The formation energy and band gap of 8 crystals of space group Pnma that contain germanium are listed in the table below. All values were calculated with PBEsol in Quantum ESPRESSO.

```
crystal   formation energy (eV/atom)  band gap (eV)
PdGe                         -0.5104          0.000
PtGe                         -0.5077          0.000
K3LiGe4                      -0.2572          1.126
Cs3LiGe4                     -0.2866          1.093
Na3LiGe4                     -0.1922          0.930
Pt2Ge3                       -0.4455          0.000
Pd2Ge                        -0.5659          0.000
Rb3LiGe4                     -0.2519          0.981
```

In the sequence Na3LiGe4 0.930 eV, K3LiGe4 1.126 eV, Rb3LiGe4 0.981 eV, Cs3LiGe4 1.093 eV, only one element changes, moving down its group, yet the band gap neither increases nor decreases throughout. A broad positive relation between formation energy and band gap is seen: the crystals with a higher formation energy mostly show a larger band gap. The tendency does not hold for Na3LiGe4 and K3LiGe4. With a formation energy of -0.1922 eV/atom, Na3LiGe4 exceeds K3LiGe4 (-0.2572 eV/atom), but its band gap, 0.930 eV, is smaller than that of K3LiGe4, 1.126 eV. For the remaining crystals the mean band gap is 0.000 eV, whereas for the 4 crystals that contain lithium it is 1.032 eV.